### Minimum direct gaps for a set of crystals of three elements

I calculated the minimum direct gaps of 7 crystals of three elements with PBEsol in FLEUR MaX-R8.1, and the results are in the table below. The relaxation of the structures was done separately, with r2SCAN, before these calculations. The mean atomic mass column does not come from the calculations but from the chemical formula.

```
crystal,structure,mean atomic mass (u),minimum direct gap (eV)
Ca2SeS,R-3m,47.8,2.8
YTaO4,P-4m2,55.6,2.8
LuNbO4,Cmmm,55.3,2.4
Al2SbAs,P-4m2,62.7,0.6
CsGeBr3,cubic perovskite,89.1,0.5
GaBAs2,R3m,57.6,0.4
In3AsP2,I-4m2,80.2,0.2
```

On the whole, the minimum direct gap tends to be smaller where the mean atomic mass is higher. YTaO4 and LuNbO4 go against this. The mean atomic mass of YTaO4 is higher (55.6 u against 55.3 u), but its minimum direct gap is larger than that of LuNbO4 (2.8 eV against 2.4 eV). For the 3 crystals that contain arsenic, the average minimum direct gap is 0.4 eV. For all the others it is 2.1 eV.